## Crystals that contain caesium: calculated maximum zone-centre phonon frequency without LO shift, minimum optical phonon frequency and mean nearest-neighbour distance

For 16 crystals that contain caesium, we calculated the maximum zone-centre phonon frequency without LO shift, minimum optical phonon frequency and mean nearest-neighbour distance with r2SCAN, using the unnamed plane-wave code. The results are collected in the table below.

| crystal | structure | max. phonon at Γ, no LO shift (cm⁻¹) | min. optical phonon at Γ (cm⁻¹) | mean nearest-neighbour distance (Å) |
|---|---|---|---|---|
| Cs2TeCl6 | Fm-3m | 280 | 46 | 2.82 |
| Cs2ZrI6 | Fm-3m | 179 | 14 | 3.17 |
| Cs4HfGeCl12 | R-3m | 325 | 26 | 2.67 |
| Cs2BrF | R-3m | 152 | 48 | 3.21 |
| CsO2 | I4/mmm | 1208 | 134 | 1.87 |
| CsBa2AsBr2 | P-6m2 | 159 | 33 | 3.42 |
| Cs2InCuI6 | Fm-3m | 123 | -64 | 3.13 |
| CsGeBr3 | Pnma | 211 | -83 | 2.89 |
| Cs4Au6S5 | P31m | 350 | 25 | 2.65 |
| CsCa2Nb3O10 | P4/mmm | 937 | -129 | 2.07 |
| CsCN | Amm2 | 2132 | 43 | 1.87 |
| Cs2AlCuBr6 | Fm-3m | 244 | -39 | 2.80 |
| CsNbO3 | P4mm | 863 | 89 | 2.11 |
| Cs2AlAgCl6 | Fm-3m | 308 | 56 | 2.65 |
| Cs2AlCuI6 | Fm-3m | 200 | -52 | 3.07 |
| CsSN | Amm2 | 1073 | 95 | 2.08 |

A larger mean nearest-neighbour distance is mostly accompanied by a lower maximum zone-centre phonon frequency without LO shift in this set, though not in every case. An example that departs from the trend is CsBa2AsBr2. Its mean nearest-neighbour distance of 3.42 Å lies above the 3.13 Å of Cs2InCuI6, yet its maximum zone-centre phonon frequency without LO shift is higher: 159 cm⁻¹ against 123 cm⁻¹. A negative value among the phonon frequencies below stands for an imaginary frequency, and it signals that this form of the structure is not stable.